So far I have finished 9 crystals that contain cadmium. The table shows their band gap, density and volume per atom, all calculated with PBEsol in Quantum ESPRESSO.

```
crystal,structure,band gap (eV),density (g/cm³),volume per atom (Å³)
BeCd3O4,I-42m,0.301,6.5,13.11
CdFeO2,P4/mmm,0.000,7.3,11.46
Zn2CdHgSe4,R3m,0.000,6.2,25.34
Mg3CdTe2S2,Cmm2,1.296,3.8,27.88
CdHgO2,R3m,0.000,8.5,16.93
Ca4ZnCdN4,Cmmm,0.313,4.0,16.18
BeCdSnPbAs4,I-4,0.000,6.1,25.29
Zn3Cd2Te2S3,R3m,0.000,5.2,24.76
ZnCd2S3,Cmc2_1,1.326,4.7,22.74
```

- I find the highest density for CdHgO2, at 8.5 g/cm³, and the lowest density for Mg3CdTe2S2, at 3.8 g/cm³.
- On the whole, a smaller band gap is mostly found in the crystals whose density is higher.
- I note an exception in BeCd3O4 compared with Zn3Cd2Te2S3: its density is higher (6.5 g/cm³ versus 5.2 g/cm³), while its band gap is larger (0.301 eV versus 0.000 eV).